For 11 crystals that contain tin, we calculated the refractive index, Poisson's ratio and static permittivity with PBEsol, using VASP. The results are collected in the table below.

```
crystal           structure  long-wavelength refractive index  Poisson's ratio  static relative permittivity
SnSiO4                F-43m                              1.49           0.4029                           4.4
HfSiSn2O8              Cmmm                              2.10           0.2840                          21.5
MgZnSn2O6                R3                              2.07           0.3196                          12.7
SiGeSnO6                 P1                              1.76           0.2500                           6.5
SnSiO4               I4_1md                              2.01           0.3082                          47.0
CaMgSn2O6                R3                              1.98           0.2936                          10.8
Mg4SiSnO8             F-43m                              1.84           0.2829                           9.5
Si7SnC8               F-43m                              2.75           0.1878                          11.0
BaSnO3     cubic perovskite                              2.24           0.2368                          22.3
ZnSnO3                 C2/m                              2.08           0.2812                          10.6
Zn2GeSnO6              C2/m                              2.10           0.2682                          13.4
```

SnSiO4 (I4_1md) has the highest static permittivity in the table, 47.0, and SnSiO4 (F-43m) the lowest, 4.4. As a rule, the refractive index tends to be higher where the static permittivity is higher. Against the tendency, the refractive index of SnSiO4 (I4_1md) is lower than that of Si7SnC8 (2.01 against 2.75), even though SnSiO4 (I4_1md) has the higher static permittivity (47.0 against 11.0). Compare CaMgSn2O6 (static permittivity 10.8, refractive index 1.98) with Si7SnC8 (static permittivity 11.0, refractive index 2.75): close in the first, clearly apart in the second.